# Gap between filled and empty levels and maximum atomic spin moment in point defects in crystals that contain sulfur, calculated values

This entry gives gap between filled and empty levels and maximum atomic spin moment for 8 point defects in crystals that contain sulfur. The values come from PBEsol calculations in GPAW 26.7.0.

```
crystal   crystal structure                                     defect  gap between filled and empty levels (eV)  max. spin moment of an atom (μB)
GaS                       –  Ga-on-S antisite, sheet, cell of 36 atoms                                     0.000                             0.104
Sn3Se5S                   –          Bi-doped, sheet, cell of 27 atoms                                     0.000                             0.119
MgZn3S4                  Pm                 As-doped, cell of 32 atoms                                     0.132                             0.227
GeSnSeS3                 P1                 As-doped, cell of 36 atoms                                     0.337                             0.235
TaCu3S4               P-43m                 Ni-doped, cell of 32 atoms                                     0.000                             0.588
CrAuS2                 R-3m        Cr-on-Au antisite, cell of 32 atoms                                     0.154                             3.569
K2MnS2                 Ibam                                     25% Ba                                     0.151                             3.693
Zn2SeS                P-4m2                                   12.5% Mn                                     0.966                             4.058
```

- A larger gap between filled and empty levels mostly goes with a larger maximum atomic spin moment in this table.
- An example that breaks the trend is As-doped MgZn3S4, whose gap between filled and empty levels of 0.132 eV is larger than the 0.000 eV of Ni-doped TaCu3S4, but whose maximum atomic spin moment of 0.227 μB is smaller than the 0.588 μB of Ni-doped TaCu3S4.
- Mean gap between filled and empty levels: 0.434 eV for the 3 crystals that contain selenium, 0.087 eV for the rest.